The electron affinity, mean nearest-neighbour distance and ionisation energy given here for 9 sheets that contain bismuth are results of PBE+D3(BJ) calculations run in GPAW.

```json
[
  {"crystal": "BiI3", "form": "3 layers", "electron affinity (eV)": 3.9, "mean nearest-neighbour distance (Å)": 3.09, "ionisation energy (eV)": 6.35},
  {"crystal": "Bi2Te3", "form": "turned 180°, Te over Te", "electron affinity (eV)": 4.3, "mean nearest-neighbour distance (Å)": 3.09, "ionisation energy (eV)": 5.11},
  {"crystal": "BiSbTe3", "form": "2 layers", "electron affinity (eV)": 4.4, "mean nearest-neighbour distance (Å)": 3.05, "ionisation energy (eV)": 4.83},
  {"crystal": "Bi2Te2Se", "form": "parallel, Te over Te", "electron affinity (eV)": 4.5, "mean nearest-neighbour distance (Å)": 3.02, "ionisation energy (eV)": 5.15},
  {"crystal": "Bi2TeSe2", "form": "turned 180°, Se over Se", "electron affinity (eV)": 4.7, "mean nearest-neighbour distance (Å)": 2.94, "ionisation energy (eV)": 5.65},
  {"crystal": "BiSbTeSe2", "form": "parallel, Se over Se", "electron affinity (eV)": 4.7, "mean nearest-neighbour distance (Å)": 2.90, "ionisation energy (eV)": 5.41},
  {"crystal": "BiIO", "form": "2 layers", "electron affinity (eV)": 4.7, "mean nearest-neighbour distance (Å)": 2.69, "ionisation energy (eV)": 6.28},
  {"crystal": "LiBiCl4", "form": "2 layers", "electron affinity (eV)": 4.6, "mean nearest-neighbour distance (Å)": 2.63, "ionisation energy (eV)": 7.43},
  {"crystal": "LaBiS2O", "form": "2 layers", "electron affinity (eV)": 4.5, "mean nearest-neighbour distance (Å)": 2.52, "ionisation energy (eV)": 5.13}
]
```

A larger electron affinity mostly goes with a smaller mean nearest-neighbour distance in this table. An exception appears when Bi2TeSe2 is compared with LaBiS2O. With an electron affinity of 4.7 eV against 4.5 eV, Bi2TeSe2 has the larger electron affinity, while its mean nearest-neighbour distance (2.94 Å) is larger than that of LaBiS2O (2.52 Å). BiSbTeSe2 and LiBiCl4 also depart from the tendency. Although BiSbTeSe2 has the larger electron affinity of the two (4.7 eV against 4.6 eV), its mean nearest-neighbour distance of 2.90 Å is larger than the 2.63 Å found for LiBiCl4.